For 10 crystals of two elements, density and volume per atom were calculated with MACE-MPA-0 using MACE 0.3.16. The results are given below.

```
crystal   structure  density (g/cm³)  volume per atom (Å³)
Si5Pb3         Pmm2             5.75                27.503
CaSe       P6_3/mmc             3.06                32.266
FeNi           P2/m             8.32                11.428
YSn3     Cu3Au type             7.01                26.343
SnO2           Pa-3             7.29                11.437
Fe4Ni3         C2/m             8.18                11.590
Si7Ge            Pm             2.69                20.757
CoPt        WC type            15.39                13.708
WS2          P2_1/c             7.87                17.444
CsH       rock salt             3.48                31.956
```

CoPt has the highest density, at 15.39 g/cm³. Si7Ge has the lowest, at 2.69 g/cm³. Crystals with a larger volume per atom tend to have a lower density. Compared with Si7Ge, Si5Pb3 has a larger volume per atom (27.503 Å³ against 20.757 Å³) but a higher density (5.75 g/cm³ against 2.69 g/cm³), contrary to the tendency. Although its atoms take up more room, Si5Pb3 is denser than Si7Ge. This is because the atoms of Si5Pb3 are heavier on average, 95.25 u against 33.65 u, and the difference in mass outweighs the difference in volume per atom. Likewise, CoPt has a larger volume per atom than SnO2 (13.708 Å³ against 11.437 Å³) and yet a density that is higher (15.39 g/cm³ against 7.29 g/cm³). Comparing CoPt and SnO2: CoPt has the larger volume per atom but also the heavier atoms on average (127.01 u against 50.24 u). Since density is mean atomic mass divided by volume per atom, the mass difference decides, and CoPt is denser.